**Calculated net spin moment per atom, volume per atom and lattice parameter c for crystals of space group C2/m**

Let's start with the table. It holds the net spin moment per atom, volume per atom and lattice parameter c of 11 crystals of space group C2/m, all computed with PBE+D3(BJ) in the unnamed code.

```
crystal   net moment per atom (μB)  volume per atom (Å³)  c (Å)
VSn4S10                       0.07                 21.54  8.554
VSnS4                         0.12                 19.55  6.268
HfVS4                         0.17                 19.02  5.926
VPtSe2S2                      0.20                 18.79  6.127
Co5SbO12                      0.22                 10.58  8.996
Cr2MoS6                       0.26                 16.15  7.612
CuCl2                         0.33                 21.73  6.572
Ni2CuI6                       0.39                 27.84  7.800
NiPS3                         0.39                 17.75  6.461
MnCo5O12                      0.42                 10.18  9.071
CrBr2                         1.33                 26.13  6.157
```

Knowing the lattice parameter c of a crystal here doesn't let you guess its net spin moment per atom. There is no clear pattern between them.